## Crystals that contain phosphorus: density of states near the Fermi level, Young's modulus and elastic constant C12

For 9 crystals that contain phosphorus, the density of states near the Fermi level, Young's modulus and elastic constant C12 were calculated with PBE using CP2K. The results are given in the table.

| crystal | DOS within 0.2 eV of the Fermi level (states/eV per atom) | Young's modulus (GPa) | C12 (GPa) |
|---|---|---|---|
| LiPbP (P4_2/mmc) | 0.18 | 26.1 | 21.68 |
| In4AsP2N (R3m) | 0.09 | 70.4 | 43.04 |
| Pd8PI (P-4) | 0.49 | 87.8 | 102.29 |
| InBP2 (P3m1) | 0.11 | 106.7 | 48.53 |
| Al2PN (R-3m) | 0.20 | 120.4 | 120.85 |
| NbP (rock salt) | 0.73 | 217.2 | 50.96 |
| Hf2PC (P-3m1) | 0.50 | 221.3 | 110.53 |
| Co2P (antifluorite) | 0.56 | 285.8 | 124.17 |
| WP (I4_1md) | 0.54 | 310.6 | 183.24 |

The elastic constant C12 tends to increase with the Young's modulus: crystals whose Young's modulus is higher mostly have a higher elastic constant C12. InBP2 and Pd8PI do not follow this trend. InBP2 has the higher Young's modulus (106.7 GPa against 87.8 GPa), but its elastic constant C12 is lower (48.53 GPa against 102.29 GPa). With 183.24 GPa, the elastic constant C12 of WP is the highest in the set. With 21.68 GPa, that of LiPbP is the lowest.